Crystals of three elements and their calculated densities

For 11 crystals of three elements, the table reports densities as obtained from calculations with PBEsol+D3. These calculations were carried out in GPAW 26.7.0. Unlike the other columns, the mean atomic mass comes from the formula alone.

\begin{tabular}{lrrr}
\hline
crystal & structure & mean atomic mass (u) & density (g/cm³) \\
\hline
SrHF & P4/nmm & 35.9 & 3.76 \\
Mg3Te2Se & I-4m2 & 67.8 & 3.77 \\
GaBP2 & P3m1 & 35.6 & 3.78 \\
Cu3AsS4 & P-43m & 49.2 & 4.66 \\
MgCdSe2 & I-42d & 73.7 & 4.67 \\
AlBiS3 & R3c & 66.4 & 5.36 \\
Ga3SbAs2 & I-4m2 & 80.1 & 5.46 \\
SnSeS & P3m1 & 76.6 & 5.49 \\
Ba3SnO & Pm-3m & 109.3 & 5.82 \\
Hg2TeS & P3m1 & 140.2 & 8.06 \\
HgHF & P4/nmm & 73.5 & 10.33 \\
\hline
\end{tabular}

Where the density is higher, the mean atomic mass is usually higher as well. One exception concerns HgHF and Ga3SbAs2. Of the two, HgHF has the higher density, at 10.33 g/cm³ compared with 5.46 g/cm³. Its mean atomic mass of 73.5 u is nevertheless lower than the 80.1 u found for Ga3SbAs2.

The atoms of Ga3SbAs2 are heavier, yet it is the less dense of the two. They take up more room, with a volume per atom of 24.4 Å³ against 11.8 Å³ for HgHF. This accounts for the difference, since density is mean atomic mass over volume per atom. Of the crystals listed, HgHF has the highest density, at 10.33 g/cm³. The lowest density belongs to SrHF, at 3.76 g/cm³.